### Density and lattice parameter a of crystals of the CsCl type

We report here the density and lattice parameter a of 9 crystals of the CsCl type, as calculated at the HF level in VASP 6.6.1. The mean atomic mass is not a calculated quantity but follows directly from the chemical formula.

```
crystal  density (g/cm³)  mean atomic mass (u)   a (Å)
HfGe                10.4                   126  3.4209
PbS                  7.5                   120  3.7495
ZnO                  7.2                    41  2.6577
SnTe                 6.4                   123  4.0037
NbSi                 6.2                    60  3.1895
TiAl                 3.7                    37  3.2274
SiO                  3.1                    22  2.8577
SiF                  2.6                    24  3.1202
MgB                  2.3                    18  2.9363
```

Of the crystals considered, SnTe has the largest lattice parameter a, at 4.0037 Å, whereas ZnO, at 2.6577 Å, has the smallest. In general, the mean atomic mass tends to be higher where the lattice parameter a is larger. This tendency is not without exceptions. SiF has a larger lattice parameter a than ZnO (3.1202 Å against 2.6577 Å), yet its mean atomic mass is lower (24 u against 41 u).